### Results for crystals of space group P3m1: shear modulus and elastic constant C44

In the table, calculated values of the shear modulus and elastic constant C44 are given for 19 crystals of space group P3m1. The calculations were performed with UPET 0.3.1 at the PET-MAD-S 1.6 level.

| crystal | shear modulus (GPa) | C44 (GPa) |
|---|---|---|
| Ca2SbCl | 6.57 | 2 |
| CdHg2Te2Se | 10.50 | 7 |
| Mg2Zn3HgTe6 | 16.95 | 14 |
| GaInBiP | 17.13 | 18 |
| In2SbP | 23.44 | 19 |
| Mg2Zn4Se3S3 | 25.67 | 20 |
| In3SbAsN | 21.35 | 22 |
| Ga3InSb2As2 | 29.08 | 25 |
| CuAuSnBi | 25.85 | 26 |
| AlIn5P6 | 32.57 | 27 |
| AlGaIn4P6 | 35.05 | 29 |
| Al4In2As5N | 37.25 | 30 |
| TaVN2 | 47.84 | 34 |
| ZnBeS2 | 45.33 | 39 |
| Ta3WC2 | 126.31 | 106 |
| TaSi4C5 | 142.91 | 107 |
| Nb4CS3 | 89.92 | 117 |
| Ti3Al2RuN2 | 105.28 | 120 |
| TaW2MoN4 | 171.24 | 178 |

Where the elastic constant C44 is higher, the shear modulus is mostly higher too. A departure from this tendency is seen for Nb4CS3 and Ta3WC2. Although the elastic constant C44 of Nb4CS3 (117 GPa) is higher than that of Ta3WC2 (106 GPa), its shear modulus is lower, at 89.92 GPa against 126.31 GPa. Of all entries, TaW2MoN4 has the highest elastic constant C44 and Ca2SbCl the lowest, with 178 GPa and 2 GPa respectively. The 4 crystals that contain tantalum have a mean elastic constant C44 of 106 GPa, while the mean for the others is 34 GPa.